# Computed density of states near the Fermi level, formation energy, Fermi velocity and mean nearest-neighbour distance of crystals of space group I4/mmm that contain palladium

The table below lists the density of states near the Fermi level, formation energy, Fermi velocity and mean nearest-neighbour distance of 9 crystals of space group I4/mmm that contain palladium, calculated with PBE in VASP.

```
crystal,DOS within 0.2 eV of the Fermi level (states/eV per atom),formation energy (eV/atom),mean Fermi velocity (×10⁵ m/s),mean nearest-neighbour distance (Å)
Pd2Si,0.43,-0.62,7.1,2.48
Ni3Pd,1.69,0.03,2.4,2.58
Fe2PdPt,0.67,-0.15,4.2,2.68
TiPd2,0.71,-0.62,3.2,2.69
Pd3Mo,0.80,-0.06,3.6,2.74
FePd3,0.74,-0.10,3.0,2.74
NbPd3,0.49,-0.43,4.4,2.78
InPd3,0.43,-0.44,6.2,2.82
Hf2Pd,0.66,-0.52,4.5,2.89
```

In most cases, the crystals whose density of states near the Fermi level is higher are also those whose formation energy is higher. Not every pair fits. Take TiPd2 (density of states near the Fermi level 0.71 states/eV per atom, formation energy -0.62 eV/atom) and NbPd3 (density of states near the Fermi level 0.49 states/eV per atom, formation energy -0.43 eV/atom): TiPd2 has the higher density of states near the Fermi level, yet its formation energy is lower.